The table lists the degree of spin polarisation near the Fermi level, density and net spin moment per atom of 11 crystals of space group P3m1 that contain palladium, all calculated with PBEsol in Quantum ESPRESSO.

| crystal | degree of spin polarisation (%) | density (g/cm³) | net moment per atom (μB) |
|---|---|---|---|
| NiPdPt | 62.20 | 14.7 | 0.49 |
| CoNiPd2 | 67.69 | 10.8 | 0.81 |
| CoNi2Pd | 75.53 | 10.0 | 0.90 |
| Co3Cu2Pd | 57.00 | 9.8 | 0.90 |
| CoNiPd | 71.22 | 10.3 | 0.94 |
| Co3PdPt2 | 60.98 | 14.4 | 1.06 |
| Co3Ni2Pd | 69.17 | 9.8 | 1.14 |
| Co5Ni4Pd | 68.15 | 9.7 | 1.17 |
| Mn2PdSe2S | 59.49 | 6.6 | 1.33 |
| Fe2Co3Pd | 64.66 | 9.4 | 1.76 |
| Fe2CoPd | 68.86 | 9.4 | 1.84 |

Of the crystals in the table, NiPdPt has the highest density, at 14.7 g/cm³, while Mn2PdSe2S has the lowest, at 6.6 g/cm³. Crystals with a higher density tend to have a smaller net spin moment per atom. Co3PdPt2 and CoNi2Pd provide a counterexample. The density of Co3PdPt2 is higher (14.4 g/cm³ against 10.0 g/cm³), but the net spin moment per atom of Co3PdPt2 is larger (1.06 μB against 0.90 μB).